For 8 films that contain tin, the mean nearest-neighbour distance and surface energy were obtained from PET-MAD-S 1.6 calculations carried out in UPET 0.3.1, and the results are compiled below.

```
crystal,crystal structure,film,mean nearest-neighbour distance (Å),surface energy (J/m²)
Na2HgSn(110),F-43m,7.6 Å,3.02,0.395
SnPbTeS(100),Pmmn,8.7 Å,2.75,0.218
AuSn4(001),Ccce,13.3 Å,2.79,0.441
Cs2SnCl6(110),Fm-3m,14.6 Å,2.71,0.124
NbSn2(010),Fddd,7.4 Å,2.82,1.213
PdSn(010),Pnma,6.0 Å,2.66,1.088
SnC(001),Pnnm,5.3 Å,1.81,0.634
Al2CdSnSb4(010),Cm,11.2 Å,2.69,0.540
```

The surface energy and the mean nearest-neighbour distance of the listed crystals do not appear to be correlated in any clear way. The surface energies range from 0.124 J/m² for Cs2SnCl6(110) to 1.213 J/m² for NbSn2(010).